### Minimum direct gap, electron affinity and surface energy of films with (100) faces

The table below lists minimum direct gap, electron affinity and surface energy for 17 films with (100) faces. All values were calculated with PBE in VASP.

<table>
<tr><th>crystal</th><th>crystal structure</th><th>film</th><th>minimum direct gap (eV)</th><th>electron affinity (eV)</th><th>surface energy (J/m²)</th></tr>
<tr><td>Ga3Sb2As(100)</td><td>Imm2</td><td>6.4 Å</td><td>0.636</td><td>4.5</td><td>0.491</td></tr>
<tr><td>Pb5SeS4(100)</td><td>C2/m</td><td>6.2 Å</td><td>0.803</td><td>3.9</td><td>0.411</td></tr>
<tr><td>GaIn2As3(100)</td><td>Imm2</td><td>6.4 Å</td><td>0.871</td><td>4.4</td><td>0.500</td></tr>
<tr><td>GaIn4As3P2(100)</td><td>Imm2</td><td>8.5 Å</td><td>0.894</td><td>4.1</td><td>0.502</td></tr>
<tr><td>AlGa4As5(100)</td><td>I-4</td><td>13.6 Å</td><td>1.033</td><td>3.6</td><td>0.880</td></tr>
<tr><td>In2O3(100)</td><td>C2/m</td><td>6.4 Å</td><td>1.059</td><td>5.4</td><td>0.484</td></tr>
<tr><td>GaAlAs2(100)</td><td>P-4m2</td><td>14.3 Å</td><td>1.135</td><td>4.2</td><td>0.643</td></tr>
<tr><td>YAl3N4(100)</td><td>C2/m</td><td>19.8 Å</td><td>1.203</td><td>2.5</td><td>1.912</td></tr>
<tr><td>LiBeP(100)</td><td>P4/nmm</td><td>9.0 Å</td><td>1.595</td><td>3.1</td><td>0.724</td></tr>
<tr><td>Y2Si3N4O3(100)</td><td>P-42_1m</td><td>11.5 Å</td><td>1.654</td><td>2.9</td><td>2.396</td></tr>
<tr><td>Al3PN2(100)</td><td>Imm2</td><td>10.0 Å</td><td>1.791</td><td>3.7</td><td>1.072</td></tr>
<tr><td>TiO2(100)</td><td>rutile</td><td>13.9 Å</td><td>2.172</td><td>5.4</td><td>0.589</td></tr>
<tr><td>Al2GaP3(100)</td><td>I-4m2</td><td>3.9 Å</td><td>2.240</td><td>3.7</td><td>0.661</td></tr>
<tr><td>HfTiO4(100)</td><td>C2/m</td><td>12.2 Å</td><td>2.290</td><td>3.5</td><td>1.463</td></tr>
<tr><td>HfSnO4(100)</td><td>P-42_1m</td><td>9.7 Å</td><td>2.365</td><td>5.5</td><td>1.173</td></tr>
<tr><td>AlB2N3(100)</td><td>Imm2</td><td>8.2 Å</td><td>2.661</td><td>3.2</td><td>1.662</td></tr>
<tr><td>HfO2(100)</td><td>P4_2/nmc</td><td>16.2 Å</td><td>3.765</td><td>1.9</td><td>1.156</td></tr>
</table>

Y2Si3N4O3(100) shows the highest surface energy in the table, at 2.396 J/m², while Pb5SeS4(100) shows the lowest, at 0.411 J/m². Crystals with a higher surface energy tend to have a larger minimum direct gap as well. YAl3N4(100) and Al2GaP3(100) go against this trend: YAl3N4(100) has the higher surface energy of the two (1.912 J/m² against 0.661 J/m²), yet its minimum direct gap is smaller (1.203 eV against 2.240 eV). With almost equal surface energies of 1.173 J/m² and 1.156 J/m², HfSnO4(100) and HfO2(100) still differ clearly in minimum direct gap: 2.365 eV against 3.765 eV.